Calculated mean nearest-neighbour distance, bulk modulus, shear modulus and Poisson's ratio for crystals of space group P-43m

The mean nearest-neighbour distance, bulk modulus, shear modulus and Poisson's ratio of 8 crystals of space group P-43m were computed in SevenNet 0.13.0 at the SevenNet-0+D3(BJ) level and are listed here.

| crystal | mean nearest-neighbour distance (Å) | bulk modulus (GPa) | shear modulus (GPa) | Poisson's ratio |
|---|---|---|---|---|
| Zr3HfS8 | 2.571 | 125 | 16.4 | 0.437 |
| RbK3Na4Te4 | 3.338 | 15 | 3.1 | 0.405 |
| SrLi3ScTe4 | 2.847 | 28 | 6.5 | 0.394 |
| LaGd3Pt4Bi4 | 2.899 | 90 | 25.8 | 0.370 |
| La3GdPt4Bi4 | 2.932 | 86 | 26.5 | 0.360 |
| SrLi3InTe4 | 2.858 | 26 | 8.4 | 0.352 |
| SrLi3AlTe4 | 2.749 | 26 | 10.2 | 0.329 |
| SrLi3GaTe4 | 2.765 | 25 | 10.1 | 0.322 |

The shear modulus and the bulk modulus mostly rise together across the table. La3GdPt4Bi4 and Zr3HfS8 run against this tendency: La3GdPt4Bi4 has the higher shear modulus (26.5 GPa against 16.4 GPa), yet its bulk modulus is lower, 86 GPa against 125 GPa. The comparison of SrLi3GaTe4 with SrLi3ScTe4 gives one more exception. Although SrLi3GaTe4 has the higher shear modulus (10.1 GPa against 6.5 GPa), its bulk modulus is lower than that of SrLi3ScTe4 (25 GPa against 28 GPa). The highest bulk modulus in the table belongs to Zr3HfS8, at 125 GPa, and the lowest to RbK3Na4Te4, at 15 GPa. Replacing one element by the next heavier one in its group does not shift the bulk modulus steadily: SrLi3AlTe4 26 GPa, SrLi3GaTe4 25 GPa, SrLi3InTe4 26 GPa. The 5 crystals that contain tellurium have a mean bulk modulus of 24 GPa, the others one of 100 GPa.